### Table: bulk modulus, shear modulus and Poisson's ratio of crystals of space group C2/m that contain nitrogen

Here are bulk modulus, shear modulus and Poisson's ratio for 8 crystals of space group C2/m that contain nitrogen. None of these are measured. They were calculated with SevenNet-0 in SevenNet.

| crystal | bulk modulus (GPa) | shear modulus (GPa) | Poisson's ratio |
|---|---|---|---|
| Sc6AlInN8 | 204.7 | 111.97 | 0.27 |
| Sc7AlN8 | 192.2 | 106.07 | 0.27 |
| Zr3Ti2NbN6 | 275.4 | 101.45 | 0.34 |
| Ti5Cr2N7 | 236.2 | 84.12 | 0.34 |
| YSc6InN8 | 194.4 | 100.75 | 0.28 |
| ScAl3Ga2N6 | 226.8 | 144.80 | 0.24 |
| ZrHfN2 | 258.3 | 106.58 | 0.32 |
| Sc3In2N5 | 182.5 | 92.30 | 0.28 |

ScAl3Ga2N6 has the highest shear modulus, at 144.80 GPa. Ti5Cr2N7 has the lowest, at 84.12 GPa. There is a tendency here. A higher Poisson's ratio mostly means a lower shear modulus. Compare Zr3Ti2NbN6 with Sc3In2N5. Zr3Ti2NbN6 has the higher Poisson's ratio: 0.34 against 0.28. Its shear modulus is higher, though: 101.45 GPa against 92.30 GPa. Split the table in two. The 3 crystals that contain aluminium have a mean shear modulus of 120.95 GPa. The rest have a mean of 97.04 GPa.